Results of a calculation of outward shift of the neighbours, maximum shift of a host atom and defect formation energy for point defects in crystals that contain magnesium

Collected here are the outward shift of the neighbours, maximum shift of a host atom and defect formation energy of 16 point defects in crystals that contain magnesium. None of the values is taken from experiment, since each was obtained in a SevenNet-0 calculation with SevenNet 0.13.0.

| crystal | crystal structure | defect | mean outward shift of neighbours (Å) | max. shift of a host atom (Å) | defect formation energy (eV) |
|---|---|---|---|---|---|
| Mg2Hf3O8 | P6_3mc | Hf vacancy, cell of 25 atoms | 0.35 | 0.91 | 13.6 |
| MgZn5O6 | Cm | Zn vacancy (site 2 of 5), cell of 35 atoms | 0.31 | 0.63 | 5.2 |
| Mg2Ga3InO8 | R-3m | O vacancy (next to 2 Ga, 1 In and 1 Mg), cell of 27 atoms | -0.01 | 0.55 | 5.1 |
| MgHfTa2O8 | C2 | Ta vacancy (site 1 of 2), cell of 23 atoms | 0.47 | 0.54 | 15.7 |
| Mg3HgO4 | Cmmm | O vacancy (next to 2 Hg and 4 Mg), cell of 31 atoms | -0.04 | 0.44 | 2.5 |
| MgSn2Se2S | P-3m1 | Mg vacancy, cell of 23 atoms | 0.13 | 0.34 | 2.1 |
| MgF2 | P4_2/mnm | F vacancy, cell of 23 atoms | 0.19 | 0.25 | 5.1 |
| Mg3Sb2 | P-3m1 | Mg vacancy (7-fold site), cell of 29 atoms | -0.04 | 0.21 | 0.8 |
| MgZn3F8 | Immm | Zn vacancy (site 1 of 2), cell of 35 atoms | 0.16 | 0.21 | 7.3 |
| Mg2Zn2CdO5 | R3m | Cd-on-Mg antisite (site 2 of 2), cell of 30 atoms | 0.19 | 0.20 | 3.3 |
| MgZn2Cd3S6 | Cm | S-on-Cd antisite (site 3 of 3), cell of 24 atoms | -0.06 | 0.18 | 2.9 |
| Mg2Ga3Ru | R-3m | Ga-on-Ru antisite, cell of 24 atoms | 0.03 | 0.16 | 1.8 |
| MgTiCo6C2 | P4/mmm | Ti-on-Mg antisite, cell of 40 atoms | -0.09 | 0.15 | -0.9 |
| MgO | rock salt | Mg vacancy, cell of 53 atoms | 0.13 | 0.13 | 7.0 |
| Mg2SiGeN4 | Pc | Si-on-Ge antisite, cell of 32 atoms | -0.10 | 0.11 | -2.3 |
| Mg2HgTe2Se | I-4m2 | Hg-on-Mg antisite, +2.4% biaxial strain in the (001) plane, cell of 30 atoms | 0.10 | 0.11 | 1.7 |

Of all the crystals listed, the Ta vacancy in MgHfTa2O8 shows the largest outward shift of the neighbours (0.47 Å) and the Si-on-Ge antisite in Mg2SiGeN4 the smallest (-0.10 Å). As a rule, though not without exceptions, the crystals with a higher defect formation energy are also those with a larger outward shift of the neighbours.

Not all crystals follow the trend, as the S-on-Cd antisite in MgZn2Cd3S6 and the Hg-on-Mg antisite in Mg2HgTe2Se show. The defect formation energy is higher for the S-on-Cd antisite in MgZn2Cd3S6 (2.9 eV versus 1.7 eV), but the outward shift of the neighbours of the S-on-Cd antisite in MgZn2Cd3S6, -0.06 Å, is smaller than that of the Hg-on-Mg antisite in Mg2HgTe2Se, 0.10 Å. Another exception is found when the O vacancy in Mg2Ga3InO8 is compared with the Mg vacancy in MgSn2Se2S. With 5.1 eV against 2.1 eV, the O vacancy in Mg2Ga3InO8 has the higher defect formation energy of the two, yet its outward shift of the neighbours is smaller, namely -0.01 Å as opposed to 0.13 Å for the Mg vacancy in MgSn2Se2S. If only the 7 crystals that contain oxygen are considered, the average outward shift of the neighbours is 0.20 Å, whereas the other crystals give an average of 0.04 Å. Energies of the defects are given for neutral defects and for exchange of atoms with the pure elements.